# Calculated defect formation energy and outward shift of the neighbours of titanium vacancies

For 8 titanium vacancies, the table shows defect formation energy and outward shift of the neighbours. These are results of MACE-MPA-0 calculations run in MACE.

<table>
<tr><th>crystal</th><th>crystal structure</th><th>defect</th><th>defect formation energy (eV)</th><th>mean outward shift of neighbours (Å)</th></tr>
<tr><td>TiTaAl6</td><td>Cmmm</td><td>Ti vacancy, cell of 31 atoms</td><td>2.392</td><td>0.0</td></tr>
<tr><td>TiPtSi</td><td>Pnma</td><td>Ti vacancy, cell of 23 atoms</td><td>2.841</td><td>0.0</td></tr>
<tr><td>ZrTiAl2Sb2</td><td>F222</td><td>Ti vacancy, cell of 35 atoms</td><td>1.734</td><td>0.0</td></tr>
<tr><td>Ti2AlN</td><td>P6_3/mmc</td><td>Ti vacancy, cell of 31 atoms</td><td>3.439</td><td>0.0</td></tr>
<tr><td>Ti4Al2WC3</td><td>R3m</td><td>Ti vacancy (site 4 of 4), cell of 39 atoms</td><td>4.601</td><td>0.1</td></tr>
<tr><td>Ti4MoN5</td><td>C2/m</td><td>Ti vacancy (site 2 of 2), cell of 29 atoms</td><td>3.286</td><td>0.1</td></tr>
<tr><td>HfTi2GeO8</td><td>Pmmm</td><td>Ti vacancy (site 2 of 2), cell of 35 atoms</td><td>14.063</td><td>0.2</td></tr>
<tr><td>Mg2TiSiO6</td><td>R3</td><td>Ti vacancy, cell of 39 atoms</td><td>14.353</td><td>0.2</td></tr>
</table>

Crystals with a higher defect formation energy mostly have a larger outward shift of the neighbours as well. The Ti vacancy in Ti2AlN and the Ti vacancy in Ti4MoN5 are an exception. The defect formation energy of the Ti vacancy in Ti2AlN, 3.439 eV, exceeds that of the Ti vacancy in Ti4MoN5, 3.286 eV, yet the outward shift of the neighbours of the Ti vacancy in Ti2AlN is smaller: 0.0 Å against 0.1 Å. The defect formation energy ranges from 1.734 eV for the Ti vacancy in ZrTiAl2Sb2 to 14.353 eV for the Ti vacancy in Mg2TiSiO6. Mean defect formation energy: 3.042 eV for the 4 crystals that contain aluminium, 8.636 eV for the rest.